### Density and mean nearest-neighbour distance of crystals that contain magnesium

For 12 crystals that contain magnesium we now have density and mean nearest-neighbour distance, calculated at the PET-MAD-S 1.6 level in UPET 0.3.1. They are all in the table.

| crystal | structure | density (g/cm³) | mean nearest-neighbour distance (Å) |
|---|---|---|---|
| MgSO4 | I-4 | 1.988 | 1.55 |
| MgZnO2 | Pmc2_1 | 4.279 | 1.97 |
| Li2MgZrO4 | I-4m2 | 4.039 | 2.09 |
| Rb4SrMgZn2F12 | I4/mmm | 4.415 | 2.20 |
| SrMgH4 | P4/mmm | 2.613 | 2.22 |
| MgAu2GeSe4 | I-42m | 6.618 | 2.48 |
| Mg2TeS | Pmn2_1 | 3.127 | 2.54 |
| MgAl2Se4 | spinel | 4.212 | 2.55 |
| MgCdSe2 | P6_3mc | 4.440 | 2.60 |
| MgAl4 | R-3m | 2.578 | 2.83 |
| MgSiSb2 | R-3m | 5.147 | 2.83 |
| LaMg4 | Fmmm | 2.917 | 2.98 |

We see no clear connection between density and mean nearest-neighbour distance for these crystals.

One caveat: calculations of this type can't tell whether all of these crystals can be made, and some are only on paper.